# Calculated mean nearest-neighbour distances of crystals that contain nickel

For 16 crystals that contain nickel, the mean nearest-neighbour distances listed here were calculated with SevenNet-0, using SevenNet 0.13.0. Mean atomic masses are taken from the formula rather than from the calculations.

```json
[
  {"crystal": "BaNi2GeAs (C2/m)", "mean atomic mass (u)": 80, "mean nearest-neighbour distance (Å)": 2.5358},
  {"crystal": "CoNiSn (P3m1)", "mean atomic mass (u)": 79, "mean nearest-neighbour distance (Å)": 2.5323},
  {"crystal": "CoNi2Sn6 (P-3m1)", "mean atomic mass (u)": 99, "mean nearest-neighbour distance (Å)": 2.6909},
  {"crystal": "MnFe2Ni (P3m1)", "mean atomic mass (u)": 56, "mean nearest-neighbour distance (Å)": 2.4398},
  {"crystal": "MnGaNi2 (Heusler)", "mean atomic mass (u)": 61, "mean nearest-neighbour distance (Å)": 2.5089},
  {"crystal": "AlCo2Ni (I4/mmm)", "mean atomic mass (u)": 51, "mean nearest-neighbour distance (Å)": 2.5132},
  {"crystal": "V2Ni (antifluorite)", "mean atomic mass (u)": 54, "mean nearest-neighbour distance (Å)": 2.4055},
  {"crystal": "In2NiCu2Ag (P-6m2)", "mean atomic mass (u)": 87, "mean nearest-neighbour distance (Å)": 2.6102},
  {"crystal": "Al4CoNi3 (Im-3m)", "mean atomic mass (u)": 43, "mean nearest-neighbour distance (Å)": 2.4937},
  {"crystal": "Ga3Ni2 (P-3m1)", "mean atomic mass (u)": 65, "mean nearest-neighbour distance (Å)": 2.4433},
  {"crystal": "NiMoSi (half-Heusler)", "mean atomic mass (u)": 61, "mean nearest-neighbour distance (Å)": 2.4126},
  {"crystal": "Fe2CoNi (Pmmm)", "mean atomic mass (u)": 57, "mean nearest-neighbour distance (Å)": 2.5149},
  {"crystal": "Ni3C (R-3c)", "mean atomic mass (u)": 47, "mean nearest-neighbour distance (Å)": 1.8805},
  {"crystal": "CoNi2Si6 (Immm)", "mean atomic mass (u)": 38, "mean nearest-neighbour distance (Å)": 2.3210},
  {"crystal": "NiIrRuSi6 (I4mm)", "mean atomic mass (u)": 58, "mean nearest-neighbour distance (Å)": 2.3935},
  {"crystal": "NiAgIr2 (P4mm)", "mean atomic mass (u)": 138, "mean nearest-neighbour distance (Å)": 2.6440}
]
```

As a rule, the mean atomic mass tends to be higher where the mean nearest-neighbour distance is larger. For AlCo2Ni, the mean nearest-neighbour distance of 2.5132 Å exceeds the 2.4126 Å of NiMoSi, yet its mean atomic mass is lower, 51 u against 61 u, contrary to the trend. Another counterexample involves Al4CoNi3 and NiIrRuSi6. The mean nearest-neighbour distance of Al4CoNi3 is larger, at 2.4937 Å against 2.3935 Å for NiIrRuSi6, whereas its mean atomic mass, 43 u, is lower than that of NiIrRuSi6, 58 u. With 2.6909 Å, CoNi2Sn6 has the largest mean nearest-neighbour distance in the table, and Ni3C has the smallest, at 1.8805 Å.